The table lists the density of states near the Fermi level and work function of 9 films with (100) faces, calculated with PBE in VASP.

| crystal | crystal structure | film | DOS within 0.2 eV of the Fermi level (states/eV per atom) | work function (eV) |
|---|---|---|---|---|
| AlCu(100) | C2/m | 15.9 Å | 0.3 | 4.00 |
| Sr2Pb3(100) | P4/mbm | 8.4 Å | 0.7 | 3.26 |
| Ni2Ge(100) | Pnma | 5.2 Å | 0.8 | 4.65 |
| Fe3Ni2(100) | C2/m | 5.8 Å | 1.1 | 4.58 |
| La2ScNbTe2(100) | – | 9 Å, Nb at the surface | 1.2 | 3.06 |
| Fe2Co5(100) | – | 8 Å, Fe at the surface | 1.2 | 4.27 |
| La2Sb(100) | I4/mmm | 7.0 Å | 1.6 | 2.79 |
| NiPd(100) | Pmmn | 9.4 Å | 1.8 | 4.59 |
| CsO2(100) | I4/mmm | 6.7 Å | 2.3 | 3.67 |

At 4.65 eV, the work function of Ni2Ge(100) is the largest in the set. The work function of La2Sb(100), 2.79 eV, is the smallest. No consistent trend links the work function to the density of states near the Fermi level across these crystals. A close match in work function (4.65 eV for Ni2Ge(100), 4.59 eV for NiPd(100)) does not carry over to density of states near the Fermi level, which is 0.8 states/eV per atom for Ni2Ge(100) and 1.8 states/eV per atom for NiPd(100).